**Crystals of space group Cm that contain sulfur: band gaps**

CP2K calculations at the rev-vdW-DF2 level gave the band gaps of the 13 crystals of space group Cm that contain sulfur listed here. Crystal structures come from a prior relaxation with r2SCAN+D3(BJ). The mean atomic mass is not a calculated result but follows from the formula.

```
crystal       band gap (eV)  mean atomic mass (u)
W3TeSe2S3             0.740                   104
W2SeS3                0.955                    90
Hf2Sn2Se5S3           0.666                    90
V2W2Te3S5             0.000                    84
WMo3Se6S2             0.798                    84
Ga3In3Se4S2           0.624                    78
WMo3Se4S4             0.872                    76
Ta2WMoS8              0.000                    75
GaInSeS               1.127                    74
ZrHfSn4Se4S8          0.584                    73
Nb2PdSe3S3            0.000                    69
MoSeS                 0.797                    69
Zr2HfSnS8             0.626                    61
```

GaInSeS (74 u) and ZrHfSn4Se4S8 (73 u) nearly match in mean atomic mass. In band gap they differ clearly, 1.127 eV against 0.584 eV. The band gap does not follow the mean atomic mass in any clear way here.